Computed density, maximum zone-centre phonon frequency without LO shift and minimum optical phonon frequency for crystals that contain carbon

For 7 crystals that contain carbon, the density, maximum zone-centre phonon frequency without LO shift and minimum optical phonon frequency were calculated with PBE using the unnamed code, and the results are given in the table.

```
crystal    structure  density (g/cm³)  max. phonon at Γ, no LO shift (cm⁻¹)  min. optical phonon at Γ (cm⁻¹)
Pt2BC2        I4/mmm             13.2                                  1504                          −321.35
W2SiC         P4/mmm             12.8                                   486                          −145.62
Cs2PtC2        P-3m1              5.4                                  1778                            25.69
GePb2C         P-4m2              7.9                                   413                            40.88
ZrSi4C5          R3m              3.8                                   887                            47.01
Na2MgC2O6        R-3              2.6                                  1401                            89.90
Nb2CN           Pmm2              7.8                                   600                           182.05
```

Across the table, a higher density mostly coincides with a lower minimum optical phonon frequency. The tendency does not hold for Nb2CN and ZrSi4C5. With a density of 7.8 g/cm³, Nb2CN exceeds ZrSi4C5 (3.8 g/cm³), but its minimum optical phonon frequency, 182.05 cm⁻¹, is higher than that of ZrSi4C5, 47.01 cm⁻¹. The highest density in the table is found for Pt2BC2 (13.2 g/cm³), and the lowest density for Na2MgC2O6 (2.6 g/cm³). By convention, imaginary phonon frequencies are reported here with a negative sign. Any such value means that the structure is not stable in this form.